**Calculated band gap and volume per atom of crystals that contain cadmium**

We calculated the band gap and volume per atom for 21 crystals that contain cadmium with PBE+D3(BJ) in GPAW. The results are given in the table.

```
crystal      structure  band gap (eV)  volume per atom (Å³)
Ca2CdSnH8         P4mm          0.000                  12.1
ZnCdAsCl           R3m          0.000                  26.9
ZnCd2SeS2         P3m1          0.670                  24.1
Mg2Cd2TeSe3         Cm          1.161                  28.6
CdSnS3             R3m          0.000                  21.6
CdSnAs2          I-42d          0.000                  28.1
MgCdAsCl          P3m1          0.000                  27.7
CdHgS2             R3m          0.249                  25.5
CdHg2Te3          P3m1          0.000                  34.8
Ca2CdSnF8         P4mm          2.256                  15.0
CdS          NiAs type          0.706                  20.2
CdSn5O6             Pm          0.000                  17.1
CdSe           WC type          0.000                  23.2
CdCl2             Ibam          3.097                  27.5
CsCdBr3       P6_3/mmc          2.893                  34.5
CdPbI4            P2/m          2.039                  38.6
MgCdS2            R-3m          1.432                  18.5
CdHgBr4          P-4m2          1.760                  33.1
Cd2Sb2Te5        P-3m1          0.000                  29.3
ZnCdAsPS6           P1          1.687                  21.0
K2CdH2Br2       P4/mmm          0.400                  24.7
```

Taking only the 3 crystals that contain bromine, we obtained a mean band gap of 1.684 eV, compared with 0.739 eV for all others. Comparing the columns for band gap and volume per atom revealed no clear tendency in either direction.